## Calculated maximum shift of a host atom, outward shift of the neighbours and defect formation energy of aluminium vacancies

The table lists the maximum shift of a host atom, outward shift of the neighbours and defect formation energy of 12 aluminium vacancies, all calculated with PET-MAD-S 1.6 in UPET.

| crystal | crystal structure | defect | max. shift of a host atom (Å) | mean outward shift of neighbours (Å) | defect formation energy (eV) |
|---|---|---|---|---|---|
| Al2InSb3 | I-4m2 | Al vacancy, cell of 29 atoms | 0.29 | -0.26 | 2.78 |
| AlInSbAs | R3m | Al vacancy, cell of 27 atoms | 0.53 | -0.13 | 0.95 |
| Al7Te10 | R32 | Al vacancy (site 1 of 3), cell of 33 atoms | 1.24 | -0.06 | 0.80 |
| Al2GaAs3 | P3m1 | Al vacancy (site 2 of 2), cell of 23 atoms | 0.23 | -0.04 | 4.21 |
| Al6CoNiCu2 | P3m1 | Al vacancy (next to 6 Al, 3 Co and 3 Cu), cell of 29 atoms | 0.08 | -0.04 | 2.96 |
| Ti2TaNbAl12 | Pmmm | Al vacancy (site 1 of 6), cell of 31 atoms | 0.07 | -0.03 | 2.20 |
| AlCu | C2/m | Al vacancy (next to 3 Al and 8 Cu), cell of 29 atoms | 0.20 | -0.02 | 1.42 |
| V2AlC | P6_3/mmc | Al vacancy, cell of 31 atoms | 0.04 | -0.01 | 3.12 |
| Al2RhRu | Pm | Al vacancy (site 6 of 6), cell of 23 atoms | 0.04 | -0.01 | 4.19 |
| BaAl4 | I4/mmm | Al vacancy (4-fold site), +1.5% biaxial strain in the (001) plane, cell of 24 atoms | 0.10 | 0.00 | 1.37 |
| AlCo | CsCl type | Al vacancy, cell of 31 atoms | 0.05 | 0.00 | 3.33 |
| Al2Cu | antifluorite | Al vacancy, cell of 23 atoms | 0.01 | 0.00 | 2.17 |

Crystals with a larger outward shift of the neighbours tend to have a smaller maximum shift of a host atom. One exception involves the Al vacancy in BaAl4 and the Al vacancy in V2AlC. Although the Al vacancy in BaAl4 has the larger outward shift of the neighbours, with 0.00 Å against -0.01 Å, its maximum shift of a host atom of 0.10 Å is larger than that of the Al vacancy in V2AlC, 0.04 Å.